For 7 crystals that contain magnesium, the band gaps given here were calculated with WC, using FLEUR MaX-R8.1. The calculations start from structures that had already been relaxed at the PBEsol level. While the other quantities are calculated, the mean atomic mass is fixed by the chemical formula. Band gaps calculated with WC are usually smaller than measured ones.

```
crystal	band gap (eV)	mean atomic mass (u)
MgAl (R-3m)	0.000	26
SrMg2As2 (P-3m1)	1.258	57
MgHfN2 (I4_1/amd)	0.644	58
Mg3PbSe4 (Pm-3m)	0.000	74
MgCd2Te3 (P3m1)	1.014	105
MgBeHg2Te4 (P3m1)	0.218	118
GdMgIr4 (F-43m)	0.000	158
```

The values of the band gap and of the mean atomic mass appear largely unrelated in the present selection.